## Values of maximum zone-centre phonon frequency without LO shift and longitudinal speed of sound in crystals of three elements

Below are 18 crystals of three elements with their maximum zone-centre phonon frequency without LO shift and longitudinal speed of sound, each calculated with PET-OMat-S using UPET.

```
crystal	structure	max. phonon at Γ, no LO shift (cm⁻¹)	longitudinal speed of sound (km/s)
VSi4C5	R3m	856.77	10.370
ZrAlN2	P-3m1	628.17	8.555
Nb5C2N3	P-6m2	656.51	8.293
TiAl6Mo	C2/m	364.83	7.621
Mg5SeS4	C2/m	307.25	6.789
MgCoO2	R3m	599.69	6.696
TaNbO4	P-42_1m	724.73	6.529
Li4VO4	I-4	713.81	6.373
Cr3Ru3P2	Pm	426.47	6.237
YIn2N3	P-3m1	537.79	6.096
ZrPdSi2	Pmc2_1	417.46	5.490
TaCo2O4	Imma	609.17	5.419
TaVCo2	P4/mmm	252.33	5.015
MgNbPt2	P4/mmm	297.75	4.564
CoCuAg2	Pmm2	202.97	4.037
ScCuSe2	I-42d	272.47	3.967
La3AlGe	Pm-3m	200.83	3.828
ZnCdSb4	F222	159.57	2.924
```

The table places VSi4C5 at the top in longitudinal speed of sound with 10.370 km/s and ZnCdSb4 at the bottom with 2.924 km/s. Crystals with a higher longitudinal speed of sound tend to have a higher maximum zone-centre phonon frequency without LO shift as well, though not in every case. Against the trend, the maximum zone-centre phonon frequency without LO shift of Mg5SeS4 is lower than that of TaCo2O4, 307.25 cm⁻¹ against 609.17 cm⁻¹, although its longitudinal speed of sound is higher, 6.789 km/s against 5.419 km/s. Likewise, TiAl6Mo has a higher longitudinal speed of sound than Li4VO4 (7.621 km/s against 6.373 km/s) and still a lower maximum zone-centre phonon frequency without LO shift (364.83 cm⁻¹ against 713.81 cm⁻¹).